### Computed data for crystals that contain nickel: formation energy and volume per atom

The table lists the calculated formation energy and volume per atom of 8 crystals that contain nickel, obtained with MACE-MPA-0 in MACE. The mean atomic mass follows from the formula and is not a calculated result.

| crystal | structure | formation energy (eV/atom) | mean atomic mass (u) | volume per atom (Å³) |
|---|---|---|---|---|
| NbNiMo2 | Heusler | 0.23 | 85.87 | 15.049 |
| Al2Ni2CuAg | Amm2 | −0.13 | 57.13 | 15.659 |
| Ni2MoSi3 | R3m | −0.19 | 49.60 | 13.886 |
| V3Co2NiSi3 | P3m1 | −0.24 | 45.96 | 13.653 |
| Ni6As2P | P-6 | −0.31 | 59.22 | 12.188 |
| CoNiOsSi6 | P3m1 | −0.35 | 52.93 | 13.885 |
| AlNi3 | Cu3Au type | −0.43 | 50.77 | 11.293 |
| NiPtSi2 | Pmn2_1 | −0.58 | 77.49 | 13.800 |

In general, the formation energy is higher for crystals whose volume per atom is larger. Compared with V3Co2NiSi3, CoNiOsSi6 has the larger volume per atom (13.885 Å³ against 13.653 Å³), yet its formation energy is lower, at −0.35 eV/atom against −0.24 eV/atom. The same holds for NiPtSi2 and Ni6As2P: although the volume per atom of NiPtSi2 (13.800 Å³) is larger than that of Ni6As2P (12.188 Å³), the formation energy of NiPtSi2 (−0.58 eV/atom) is lower than that of Ni6As2P (−0.31 eV/atom). NbNiMo2 has the highest formation energy in the table (0.23 eV/atom), and NiPtSi2 has the lowest formation energy (−0.58 eV/atom).